Below are 12 crystals of space group P-6m2 with their net spin moments per atom. The values come from calculations with WC, run in FLEUR. All structures had been relaxed with PBE first. That is a different method from the one used here. The calculations do not give the mean atomic mass. The formula does.

```
crystal     mean atomic mass (u)  net moment per atom (μB)
Co2Cu                       60.5                       1.1
ZrTiN2                      41.8                       0.1
FeNi2                       57.7                       1.3
TiCo2Ag                     68.4                       0.2
Co2Rh                       73.6                       1.4
FeCo2                       57.9                       1.8
Fe2CoNi                     57.3                       1.8
GaFe6Bi                     76.7                       1.8
Fe7Ge4                      61.9                       1.2
Ti6CoCu                     51.2                       0.0
CoNiPd2                     82.6                       0.8
InTlCo2Cu2                  94.0                       0.4
```

In this table, the mean atomic mass does not follow the net spin moment per atom in any clear way. The mean net spin moment per atom is 0.1 μB for the crystals that contain titanium. There are 3 of them. The mean for all other crystals is 1.3 μB.